Values of Poisson's ratio, longitudinal speed of sound, mean nearest-neighbour distance and shear modulus for 15 crystals that contain germanium are given below. They were computed with MACE using MACE-MPA-0.

```
crystal       structure  Poisson's ratio  longitudinal speed of sound (km/s)  mean nearest-neighbour distance (Å)  shear modulus (GPa)
Sc4Ga2Ge3O15         Cc           0.3109                                7.07                                1.871                58.83
SiGeSn2O8          Cmm2           0.2569                                7.63                                1.887               115.81
Zn2GeO3              C2           0.3513                                5.22                                1.940                33.75
ZnCdGe2O4            Cm           0.2848                                2.52                                1.966                 9.59
Si3Ge5Sn2C10         C2           0.2554                                7.63                                1.984               102.18
GeSnS4           P222_1           0.2313                                3.22                                2.305                11.74
VGeS4            I4_1md           0.3247                                5.23                                2.313                26.25
Na3AgGe2S6           P1           0.3418                                3.97                                2.389                10.77
NiPd3Ge4             Pm           0.3400                                4.39                                2.473                41.12
Ir8Si7Ge             R3           0.3314                                5.45                                2.479               105.10
Ti3CoPd2Ge3        Amm2           0.3133                                5.56                                2.495                64.98
TiTaGe2            Immm           0.3389                                5.23                                2.625                62.74
Ta3Si4Ge2          Fmm2           0.2318                                5.62                                2.704               107.31
SiGe5Sb8             Pm           0.3069                                2.53                                2.729                 8.99
Ge4TeS3           Pm-3m           0.2767                                4.79                                2.805                34.27
```

Of all entries, Ge4TeS3 has the largest mean nearest-neighbour distance, at 2.805 Å, and Sc4Ga2Ge3O15 the smallest, at 1.871 Å. The values of mean nearest-neighbour distance give no clear indication of longitudinal speed of sound here. ZnCdGe2O4 and Si3Ge5Sn2C10 have nearly the same mean nearest-neighbour distance (1.966 Å and 1.984 Å) but clearly different longitudinal speed of sound (2.52 km/s and 7.63 km/s).